# Calculated net spin moment per atom and band gap of crystals of two elements

The table below lists the net spin moment per atom and band gap of 8 crystals of two elements, as I calculated them with HSE06 in VASP. All calculations start from structures that I relaxed earlier with PBEsol. I did not calculate the mean atomic mass. It follows directly from the formula of each crystal.

| crystal | structure | net moment per atom (μB) | band gap (eV) | mean atomic mass (u) |
|---|---|---|---|---|
| MnO | R-3m | 0.0 | 3.1 | 35.5 |
| AlCo3 | Cu3Au type | 1.1 | 0.0 | 50.9 |
| VSe | Cmcm | 0.0 | 2.2 | 65.0 |
| SmS | rock salt | 3.0 | 0.0 | 91.2 |
| FeTe | zinc blende | 1.7 | 0.0 | 91.7 |
| VF2 | rutile | 1.0 | 3.1 | 29.6 |
| Gd2O3 | P6/mmm | 2.8 | 3.0 | 72.5 |
| GdN | zinc blende | 3.5 | 2.6 | 85.6 |

As a rule, the band gap falls as the mean atomic mass rises in this table, though not in every case. I note GdN and AlCo3 as one departure from the rule. The mean atomic mass of GdN (85.6 u) is higher than that of AlCo3 (50.9 u), and still its band gap, 2.6 eV, is larger than 0.0 eV.